## Computed formation energy and density for crystals of space group Amm2 that contain oxygen

For 12 crystals of space group Amm2 that contain oxygen, we calculated the formation energy and density with MACE-MPA-0+D3(BJ), using MACE, and the results are collected in the table below. The mean atomic mass listed here is fixed by the formula and is therefore not an outcome of the calculations.

```
crystal	formation energy (eV/atom)	density (g/cm³)	mean atomic mass (u)
MgSnO2	-1.8617	5.4	43.75
Mg2ZnCdO4	-2.0468	4.4	36.30
ZrHfSn2Pb4O12	-2.1660	8.9	76.40
CsLiTa2O6	-2.7108	7.4	59.77
ZrHfPb2O6	-2.7112	8.8	78.01
CaZr2PbO6	-3.0292	6.1	52.57
KHf2TiO6	-3.1402	6.5	53.99
Sr3HfTiSnO9	-3.1547	6.3	50.13
NaLaZr2O6	-3.3216	5.1	44.03
CsLaZr2O6	-3.3258	6.1	55.03
MgHfTiO5	-3.3453	5.5	41.33
CsLaZrHfO6	-3.3929	7.2	63.75
```

Of all the entries, ZrHfSn2Pb4O12 reaches the highest density, 8.9 g/cm³, whereas Mg2ZnCdO4 shows the lowest, 4.4 g/cm³. There is a broad tendency for the mean atomic mass to be higher in crystals whose density is higher. Compare MgHfTiO5 with NaLaZr2O6. The density is higher for MgHfTiO5 (5.5 g/cm³ against 5.1 g/cm³), but the mean atomic mass of MgHfTiO5 is lower (41.33 u against 44.03 u). The lower density of NaLaZr2O6 compared with MgHfTiO5, despite its heavier atoms, follows from its volume per atom of 14.3 Å³, which exceeds the 12.4 Å³ of MgHfTiO5. Of the entries, 3 crystals contain lead, and their mean density is 7.9 g/cm³, whereas the remaining crystals average 6.0 g/cm³.